## Net spin moment per atom and volume per atom of crystals that contain oxygen

For 10 crystals that contain oxygen, I computed the net spin moment per atom and volume per atom with VASP at the PBE+U level, and the results are collected in the following table.

| crystal | structure | net moment per atom (μB) | volume per atom (Å³) |
|---|---|---|---|
| Mn2FeSO7 | Cm | 1.27 | 12.65 |
| Na2LiCr4O8 | Pmmn | 0.73 | 11.08 |
| V4Ni2O9F3 | Amm2 | 0.39 | 10.95 |
| LiCrBiO4 | P4_322 | 0.29 | 13.10 |
| Na3LiCrO4 | P-1 | 0.22 | 13.07 |
| Na2CoRe2O8 | P-1 | 0.08 | 12.85 |
| Sr2La2V4O11 | P1 | 0.00 | 13.19 |
| BaSrCo4O8 | Imm2 | 0.00 | 15.04 |
| Ca2V2O7 | P-1 | 0.00 | 13.82 |
| KTlCoO2 | C2/c | 0.00 | 25.81 |

Averaged over the 3 crystals that contain cobalt, the net spin moment per atom is 0.03 μB. For the rest of the table, the mean is 0.41 μB. A larger net spin moment per atom usually goes with a smaller volume per atom in this table. The tendency does not hold for Mn2FeSO7 and V4Ni2O9F3. The net spin moment per atom is 1.27 μB for Mn2FeSO7 and 0.39 μB for V4Ni2O9F3, so it is larger for Mn2FeSO7, whereas the volume per atom of Mn2FeSO7 (12.65 Å³) is larger than that of V4Ni2O9F3 (10.95 Å³).